# Band gaps across crystals of two elements

Below are vdW-DF2 values of band gaps for 7 crystals of two elements, obtained with SIESTA. Before these calculations, each structure was relaxed with rev-vdW-DF2. Mean atomic masses derive from the chemical formulas, not from the calculations.

| crystal | mean atomic mass (u) | band gap (eV) |
|---|---|---|
| BAs (P-6m2) | 43 | 0.7 |
| CrBr3 (R-3) | 73 | 1.4 |
| TiBr3 (R-3) | 72 | 0.0 |
| VCl3 (R-3) | 39 | 0.0 |
| MoO3 (Pnma) | 36 | 1.7 |
| InBr3 (R-3) | 89 | 2.3 |
| AlBr3 (R-3) | 67 | 3.8 |

No clear trend links the mean atomic mass to the band gap for these crystals.